Crystals of space group P6_3mc that contain sulfur: lattice parameter a, effective electron mass and minimum direct gap

For 7 crystals of space group P6_3mc that contain sulfur, we calculated lattice parameter a, effective electron mass and minimum direct gap with PBE+D3(BJ) in VASP. The results are in the table.

```
crystal   a (Å)  electron mass (mₑ)  minimum direct gap (eV)
InS      3.8790                 0.1                      0.8
In2SeS   3.9549                 0.1                      0.6
MoSeS    3.2116                 0.5                      1.6
GaInSeS  3.7985                 0.1                      0.6
MgS      3.9810                 0.3                      3.6
AlS      3.5407                 0.6                      2.4
GaInS2   3.7213                 0.2                      1.0
```

For the 4 crystals that contain indium, the effective electron mass averages 0.1 mₑ. The remaining crystals average 0.5 mₑ. A larger effective electron mass tends to go with a larger minimum direct gap. Not all crystals follow this. MoSeS has a larger effective electron mass than MgS, 0.5 mₑ against 0.3 mₑ. Its minimum direct gap, 1.6 eV, is still smaller than the 3.6 eV of MgS.